## Effective electron masses in crystals that contain phosphorus, calculated values

Calculated data: effective electron masses of 9 crystals that contain phosphorus. Method: revTPSS. Program: VASP. The crystal structures come from an earlier relaxation with PBEsol. Unlike the other columns, the mean atomic mass is derived from the formula. Makeability is not shown here. Some entries are crystals that exist only on paper.

| crystal | mean atomic mass (u) | electron mass (mₑ) |
|---|---|---|
| P3N5 (Imm2) | 20.4 | 0.80 |
| Al2AsPO8 (I-4) | 24.0 | 0.72 |
| Ga2BP3 (P3m1) | 40.5 | 0.36 |
| Al3Ga2AsP4 (R3m) | 41.9 | 0.33 |
| Na6AsPSe4S4 (P1) | 43.0 | 0.51 |
| AlInPBr (Pm) | 63.2 | 0.34 |
| SrSnPCl (R3m) | 68.2 | 0.44 |
| In4AsP3 (I-42m) | 78.4 | 0.04 |
| In4SbP3 (I-42m) | 84.2 | 0.03 |

A larger effective electron mass mostly goes with a lower mean atomic mass in this table. An example that breaks the trend is SrSnPCl, whose effective electron mass of 0.44 mₑ is larger than the 0.33 mₑ of Al3Ga2AsP4, but whose mean atomic mass of 68.2 u is higher than the 41.9 u of Al3Ga2AsP4.